Computed minimum direct gap, electron affinity and ionisation energy for films with (100) faces

For 12 films with (100) faces, I ran vdW-DF-cx calculations in SIESTA and collected the minimum direct gap, electron affinity and ionisation energy in the table below. Before these calculations, the structures had been relaxed with PBEsol.

```
crystal,crystal structure,film,minimum direct gap (eV),electron affinity (eV),ionisation energy (eV)
Sr4BiSb(100),I4mm,5.0 Å,0.3,0.523,0.79
La2Si3N4O3(100),P-42_1m,3.9 Å,2.8,1.644,4.43
NaZnAs(100),P4/nmm,4.1 Å,0.7,2.458,3.15
HfO2(100),Pca2_1,5.2 Å,4.1,3.240,7.33
LiAgSe(100),P2_1,8.2 Å,1.9,3.365,5.15
SnPb4Se5(100),I4/mmm,8.6 Å,0.9,3.677,4.49
Zn4CdSe5(100),I-4m2,8.1 Å,2.0,3.678,5.64
Ga3AsP2(100),Cmc2_1,17.5 Å,1.5,3.728,5.00
NbAlO4(100),C2/m,17.4 Å,3.2,4.496,7.61
AlIn4As3P2(100),I-4m2,6.3 Å,0.9,4.647,5.02
MgTaNbO6(100),P-42_1m,4.7 Å,3.1,4.814,7.82
TaPO5(100),P4/nmm,16.2 Å,2.8,4.954,7.57
```

There is a tendency for the minimum direct gap to be larger where the ionisation energy is higher. Compare AlIn4As3P2(100) with La2Si3N4O3(100): at 5.02 eV against 4.43 eV, the ionisation energy of AlIn4As3P2(100) is higher, while its minimum direct gap of 0.9 eV is smaller than the 2.8 eV of La2Si3N4O3(100). The 5 crystals that contain oxygen have a mean minimum direct gap of 3.2 eV, against 1.2 eV for the rest.